# Overview of crystals of space group P3m1 with calculated density, volume per atom and density of states near the Fermi level

We calculate the density, volume per atom and density of states near the Fermi level of 10 crystals of space group P3m1 with r2SCAN, using VASP, and collect the values in the table below.

```
crystal     density (g/cm³)  volume per atom (Å³)  DOS within 0.2 eV of the Fermi level (states/eV per atom)
GaB2AsN2              5.158                10.425                                                       0.02
Ga3AsPN               5.079                17.930                                                       0.06
Al3Sb2N               4.162                22.505                                                       0.15
AlIn2Sb2N             5.471                26.007                                                       0.16
Ta3NbN4              11.019                13.031                                                       0.19
Hf3TiAl2C2            8.652                15.866                                                       0.30
Ni2AuPtSi2           11.198                13.979                                                       0.37
In2Au2Bi             11.117                24.871                                                       0.40
Hf3Ta3C4             13.183                14.187                                                       0.41
VMoC                  7.555                11.642                                                       0.47
```

The density ranges from 4.162 g/cm³ for Al3Sb2N to 13.183 g/cm³ for Hf3Ta3C4. Crystals with a higher density mostly have a higher density of states near the Fermi level as well. Counter to this tendency, the density of states near the Fermi level of Ni2AuPtSi2 (0.37 states/eV per atom) is lower than that of VMoC (0.47 states/eV per atom), even though the density of Ni2AuPtSi2 is higher (11.198 g/cm³ vs 7.555 g/cm³). The density hardly separates Ta3NbN4 (11.019 g/cm³) from In2Au2Bi (11.117 g/cm³), while the density of states near the Fermi level does: 0.19 states/eV per atom against 0.40 states/eV per atom. Averaged over the 5 crystals that contain nitrogen, the density is 6.178 g/cm³, compared with 10.341 g/cm³ for the rest.